Mean nearest-neighbour distance, minimum optical phonon frequency and maximum zone-centre phonon frequency without LO shift of crystals that contain lead

This table contains calculated values of the mean nearest-neighbour distance, minimum optical phonon frequency and maximum zone-centre phonon frequency without LO shift for 11 crystals that contain lead. The calculations were made with PET-OMat-S in UPET.

\begin{tabular}{lrrrr}
\hline
crystal & structure & mean nearest-neighbour distance (Å) & min. optical phonon at Γ (cm⁻¹) & max. phonon at Γ, no LO shift (cm⁻¹) \\
\hline
CdPbTe2 & R-3m & 3.13 & 30.56 & 107 \\
Au4GePbP4 & Amm2 & 2.39 & -26.54 & 501 \\
SnPb4Se4S & C2/m & 3.03 & 16.65 & 170 \\
AlAuPbAs2 & Pmmm & 2.72 & -68.95 & 266 \\
CsPbBr3 & Pnma & 3.18 & 16.26 & 139 \\
TaRuGePbO6 & F-43m & 2.16 & -169.61 & 787 \\
LaNi2PbS6 & Fm-3m & 2.47 & -148.84 & 369 \\
Ni2RuPb & Heusler & 2.66 & 116.57 & 169 \\
ZnCo4Pb & P-6m2 & 2.41 & -90.91 & 253 \\
SiGePb & Imma & 2.52 & 28.84 & 363 \\
LiAuPbN2 & P-4m2 & 2.31 & -87.70 & 412 \\
\hline
\end{tabular}

Among the crystals listed, the minimum optical phonon frequency is highest for Ni2RuPb at 116.57 cm⁻¹ and lowest for TaRuGePbO6 at -169.61 cm⁻¹. Where the minimum optical phonon frequency is higher, the maximum zone-centre phonon frequency without LO shift is usually lower. Au4GePbP4 does not follow this tendency. Compared with ZnCo4Pb, it has the higher minimum optical phonon frequency (-26.54 cm⁻¹ against -90.91 cm⁻¹), but the higher maximum zone-centre phonon frequency without LO shift (501 cm⁻¹ against 253 cm⁻¹). In the phonon table, imaginary frequencies are given with a negative sign. Their presence means that this form of the structure is not stable.